Listed below are the mean nearest-neighbour distance and lattice parameter c of 11 crystals of space group I4_1/a that contain oxygen. All values were obtained from calculations with MACE-MPA-0+D3(BJ) in MACE.

```
crystal  mean nearest-neighbour distance (Å)  c (Å)
HfSiO4                                  1.74  10.44
ZrSiO4                                  1.74  10.67
LuVO4                                   1.85  11.00
HfGeO4                                  1.85  10.45
ZrGeO4                                  1.85  10.62
BiVO4                                   1.86  11.68
ThGeO4                                  1.88  11.45
ZrTiO4                                  1.91  10.60
HfSnO4                                  2.02  10.55
ZrSnO4                                  2.03  10.67
ZrHfO4                                  2.06  10.47
```

In this set, the lattice parameter c is largest for BiVO4 and smallest for HfSiO4, with values of 11.68 Å and 10.44 Å. Within this table, the mean nearest-neighbour distance gives no clear indication of the lattice parameter c. The mean lattice parameter c is 10.48 Å among the 4 crystals that contain hafnium and 10.96 Å among those that do not.